I ran rVV10 calculations in the unnamed code on 10 crystals that contain fluorine, and the table below collects their band gap, mean nearest-neighbour distance, effective electron mass and effective hole mass.

```
crystal       structure  band gap (eV)  mean nearest-neighbour distance (Å)  electron mass (mₑ)  hole mass (mₑ)
CsF           rock salt           5.12                                 2.99               0.396             1.8
TlF           rock salt           1.91                                 2.80               0.275             0.5
InF           rock salt           0.96                                 2.76               0.188             0.3
BiTeF            P6_3mc           0.88                                 2.74               0.266             0.4
Ba2GeSnF8          P4mm           3.48                                 2.30               0.667             3.2
Sr2GeSnF8          P4mm           3.66                                 2.24               0.719             5.3
ZnPb2F6          I4/mmm           3.42                                 2.24               0.827             1.2
Sn4NClF4             Cm           1.73                                 2.20               0.418             0.9
PH2C8SF3            P-1           1.36                                 1.35               3.025             2.5
ZnH10C10N2F4     P2_1/c           2.61                                 1.24               2.674             4.0
```

Of all entries, CsF shows the largest mean nearest-neighbour distance, 2.99 Å. At the other end is ZnH10C10N2F4, with 1.24 Å. I see a tendency for a larger effective electron mass to go with a smaller mean nearest-neighbour distance. It is not without exceptions. Compare CsF with InF: CsF has the larger effective electron mass (0.396 mₑ versus 0.188 mₑ), but a mean nearest-neighbour distance (2.99 Å) that is larger than that of InF (2.76 Å).